### Maximum atomic spin moment and degree of spin polarisation near the Fermi level of crystals that contain barium

SIESTA calculations with LDA provided the maximum atomic spin moment and degree of spin polarisation near the Fermi level of the 12 crystals that contain barium in the table. Structural relaxation preceded these calculations and was performed with PBEsol.

```
crystal            structure  max. spin moment of an atom (μB)  degree of spin polarisation (%)
BaHfCoO4                I4mm                              1.25                               69
Ba2MnFeO6             P4/mmm                              2.98                               52
BaSc2FeO6                R-3                              1.70                              100
Ba2NbFeO6             P4/mmm                              3.23                               39
Ba2VFeO6                Pmm2                              3.19                               40
BaCr2As2              I4/mmm                              2.01                               15
BaCaRu2O6             P4/mmm                              0.64                               11
BaRuO3      cubic perovskite                              0.60                                4
BaTiCuH6               F-43m                              0.82                               94
Ba2CoWO6               Fm-3m                              2.53                              100
Ba2TaRuO6             P4/mmm                              0.58                               15
Ba2TiMnSe6             P-3m1                              2.71                                9
```

For the 3 crystals that contain ruthenium, the degree of spin polarisation near the Fermi level averages 10 %. The remaining crystals average 58 %. In this table the maximum atomic spin moment and the degree of spin polarisation near the Fermi level show no clear relation.